Comparing volume per atom and elastic constant C33 across crystals of space group P3m1

The table lists 6 crystals of space group P3m1 together with their volume per atom and elastic constant C33. All values were calculated with LDA in VASP 6.6.1.

```
crystal   volume per atom (Å³)  C33 (GPa)
MgCdSe2                   26.4         81
YScGaN3                   11.3        397
LiBSe2                    17.2        104
In3AsP2                   25.7        125
YInN2                     16.1         99
Co2NiGe2                  12.2        401
```

- The volume per atom is largest for MgCdSe2 (26.4 Å³) and smallest for YScGaN3 (11.3 Å³).
- Most crystals with a larger volume per atom have a lower elastic constant C33. This is a tendency, not a strict rule.
- The tendency does not hold everywhere. Take In3AsP2 and YInN2. The volume per atom of In3AsP2 is 25.7 Å³ and that of YInN2 is 16.1 Å³, so In3AsP2 has the larger volume per atom. Even so, the elastic constant C33 of In3AsP2 is higher than that of YInN2, 125 GPa compared with 99 GPa.